For 9 crystals of space group Imm2, we calculated minimum optical phonon frequency and density with LDA as implemented in VASP, and the results are collected below.

```
crystal,min. optical phonon at Γ (cm⁻¹),density (g/cm³)
Al3PN2,182,3.0
Al3As2P,94,3.3
Al3SbAsP,70,3.6
Al2Ga2InAs5,50,4.9
GaIn2Sb3,42,5.8
ZnCdHgSe3,28,6.7
TaNbP2,165,9.1
TaNbAs2,135,10.4
TaNbSb2,108,10.5
```

For the density, the extremes are TaNbSb2 (10.5 g/cm³) and Al3PN2 (3.0 g/cm³). For these crystals, the minimum optical phonon frequency does not follow the density in any consistent way. Measured volumes are usually slightly larger than those from LDA. The densities here are therefore likely slightly too high.